# Mean nearest-neighbour distance and formation energy of crystals of two elements

For 8 crystals of two elements, the mean nearest-neighbour distance and formation energy were calculated at the PET-OMat-S level using UPET. The results are collected in the following table.

```
crystal              mean nearest-neighbour distance (Å)  formation energy (eV/atom)
Ir2P (antifluorite)                                 2.42                      −0.409
Al2Ni (C2/m)                                        2.51                      −0.394
LiAl (Fd-3m)                                        2.74                      −0.188
ThCo5 (P6/mmm)                                      2.51                      −0.132
CdP2 (P4_32_12)                                     2.32                      −0.122
FePd2 (P-3m1)                                       2.63                      −0.073
MnRu (CsCl type)                                    2.59                       0.004
Si5Sn (P3m1)                                        2.40                       0.109
```

The formation energy ranges from −0.409 eV/atom for Ir2P to 0.109 eV/atom for Si5Sn. The formation energy and the mean nearest-neighbour distance show no clear relation in this table.